**Crystals that contain germanium: density, minimum optical phonon frequency and maximum zone-centre phonon frequency without LO shift**

Listed here are 7 crystals that contain germanium together with their density, minimum optical phonon frequency and maximum zone-centre phonon frequency without LO shift, each value having been calculated at the PET-MAD-S 1.6 level in UPET 0.3.1.

| crystal | density (g/cm³) | min. optical phonon at Γ (cm⁻¹) | max. phonon at Γ, no LO shift (cm⁻¹) |
|---|---|---|---|
| YGeSbS4 (I-4m2) | 4.17 | -196.77 | 257.37 |
| Ge4SeS3 (R-3m) | 4.71 | -135.70 | 259.57 |
| TaSi3Ge2C2 (Cmm2) | 5.76 | -69.00 | 782.49 |
| Hf3Si2GeN8 (Pm) | 6.70 | -127.60 | 981.22 |
| HfGe2SnO8 (Cmm2) | 7.32 | 100.28 | 826.55 |
| TaGe (P6_3/mmc) | 9.75 | 15.74 | 310.57 |
| CuIrGe2 (Pnnm) | 10.55 | 63.03 | 267.25 |

Of all the entries, CuIrGe2 shows the highest density (10.55 g/cm³) and YGeSbS4 the lowest (4.17 g/cm³). A higher density is usually accompanied by a higher minimum optical phonon frequency in this table. An exception is Hf3Si2GeN8 compared with TaSi3Ge2C2. Its density is higher: 6.70 g/cm³ versus 5.76 g/cm³. Its minimum optical phonon frequency is lower: -127.60 cm⁻¹ versus -69.00 cm⁻¹. Imaginary frequencies are listed in the table as negative numbers by convention, and their presence shows that the structure, as considered here, is not stable.